Listed below are the density of states near the Fermi level and degree of spin polarisation near the Fermi level of 17 crystals of space group Fmmm. All values are calculated, with PBEsol as the method and VASP 6.6.1 as the program.

| crystal | DOS within 0.2 eV of the Fermi level (states/eV per atom) | degree of spin polarisation (%) |
|---|---|---|
| Fe4Ru | 1.0 | 14.2 |
| MnHg2Pb2 | 0.6 | 16.7 |
| VFe4 | 0.8 | 33.4 |
| Co7Ir | 1.4 | 38.5 |
| MnFe4 | 1.0 | 43.3 |
| MnHg2Ge2 | 0.4 | 48.9 |
| FeNi | 0.9 | 51.0 |
| MnHg2Sn2 | 0.4 | 51.2 |
| CoPtB | 1.0 | 51.6 |
| Fe2Co3Ni3 | 0.8 | 60.4 |
| Co7Rh | 1.2 | 61.5 |
| Al2Co3Cu3 | 0.9 | 67.3 |
| TiTaN2O | 0.5 | 68.9 |
| Al2Co3Ag3 | 1.0 | 71.5 |
| Al2Co3Au3 | 0.9 | 73.7 |
| Co7Pd | 1.1 | 73.8 |
| MnGa2Hg2 | 0.5 | 77.0 |

The highest degree of spin polarisation near the Fermi level in the table belongs to MnGa2Hg2 (77.0 %), the lowest to Fe4Ru (14.2 %). For these crystals, density of states near the Fermi level and degree of spin polarisation near the Fermi level appear to vary independently of each other.